This page collects the shortest interatomic distances of 13 crystals of two elements, as calculated with PBE in the unnamed code. Unlike the other columns, the mean atomic mass comes straight from the formula rather than from the calculations.

| crystal | structure | shortest distance (Å) | mean atomic mass (u) |
|---|---|---|---|
| Sn2Pt | cubic Laves | 2.96 | 144.2 |
| CdTe | zinc blende | 2.87 | 120.0 |
| PdCl2 | fluorite | 2.74 | 59.1 |
| NbSi2 | P6_222 | 2.58 | 49.7 |
| SbN | rock salt | 2.49 | 67.9 |
| AlAs | zinc blende | 2.48 | 51.0 |
| TiSi | Pnma | 2.41 | 38.0 |
| CoSi2 | Fm-3m | 2.32 | 38.4 |
| FeSi | P2_13 | 2.27 | 42.0 |
| CoO | CsCl type | 2.27 | 37.5 |
| TiC | rock salt | 2.17 | 29.9 |
| LiH | rock salt | 2.00 | 4.0 |
| VH2 | anatase | 1.76 | 17.7 |

The mean atomic mass and the shortest interatomic distance go roughly together in this table, in that a higher mean atomic mass usually comes with a larger shortest interatomic distance. One exception is FeSi against TiSi: FeSi has the higher mean atomic mass (42.0 u against 38.0 u), yet its shortest interatomic distance is smaller, at 2.27 Å compared with 2.41 Å. In this set, VH2 has the smallest shortest interatomic distance, at 1.76 Å, and Sn2Pt the largest shortest interatomic distance, at 2.96 Å.